### Formation energy and mean nearest-neighbour distance in a set of crystals of space group Cm

To get a feel for how such data can be read, we start from a table of 8 crystals of space group Cm. Their formation energy and mean nearest-neighbour distance were calculated with PBEsol in VASP. The mean atomic mass in the table is not a result of the calculations. It follows directly from the chemical formula.

| crystal | formation energy (eV/atom) | mean atomic mass (u) | mean nearest-neighbour distance (Å) |
|---|---|---|---|
| Ta2NbSbO10 | −2.485 | 53 | 1.922 |
| Ta2Nb2AsP3 | −0.961 | 89 | 2.525 |
| Mg2Cd4Te5Se | −0.554 | 101 | 2.731 |
| In5SbAs4 | −0.163 | 100 | 2.653 |
| Al3In5Sb4As2P2 | −0.148 | 85 | 2.554 |
| Al2GaSb2As5 | −0.063 | 74 | 2.508 |
| Si7Sn3C2 | 0.310 | 48 | 2.146 |
| GeSn3C2 | 0.683 | 75 | 2.269 |

Reading down the column, we find that the mean nearest-neighbour distance is largest for Mg2Cd4Te5Se, at 2.731 Å, and smallest for Ta2NbSbO10, at 1.922 Å. As a rule of thumb for this table, a larger mean nearest-neighbour distance mostly comes with a higher mean atomic mass, even if not every pair of crystals follows it. Not every pair follows the trend, however. Al3In5Sb4As2P2 has a larger mean nearest-neighbour distance than Ta2Nb2AsP3, with 2.554 Å compared with 2.525 Å, but its mean atomic mass of 85 u is lower than the 89 u of Ta2Nb2AsP3.